# Comparing minimum optical phonon frequency, maximum zone-centre phonon frequency without LO shift and density across crystals of two elements

In this example we look at 8 crystals of two elements. For each of them the table gives the minimum optical phonon frequency, maximum zone-centre phonon frequency without LO shift and density, all calculated with PET-MAD-S 1.6 using UPET 0.3.1.

```
crystal  structure  min. optical phonon at Γ (cm⁻¹)  max. phonon at Γ, no LO shift (cm⁻¹)  density (g/cm³)
CuPt          R-3m                           116.01                                 244.4            15.79
Ti2W3         C2/m                           106.81                                 259.9            13.40
IrS2        rutile                          -120.28                                 488.7             8.06
NbO2        I4_1/a                            57.31                                 736.0             5.90
ZnS         P6_422                            65.43                                 337.3             4.56
LaCl3       P6_3/m                            84.53                                 247.4             3.78
K3As         Fm-3m                            68.66                                 125.7             2.44
LaAl6        Pm-3m                           -98.54                                 585.6             2.25
```

There is a clear inverse trend between the maximum zone-centre phonon frequency without LO shift and the minimum optical phonon frequency. On the whole, the crystals with a higher maximum zone-centre phonon frequency without LO shift show a lower minimum optical phonon frequency. Not every pair follows the trend, however. Ti2W3 has a higher maximum zone-centre phonon frequency without LO shift than K3As, with 259.9 cm⁻¹ compared with 125.7 cm⁻¹, but its minimum optical phonon frequency of 106.81 cm⁻¹ is higher than the 68.66 cm⁻¹ of K3As. Here is a point that often confuses beginners. When a table of phonon frequencies shows a negative number, it is reporting an imaginary frequency, and an imaginary frequency means that the structure is not stable in the form shown.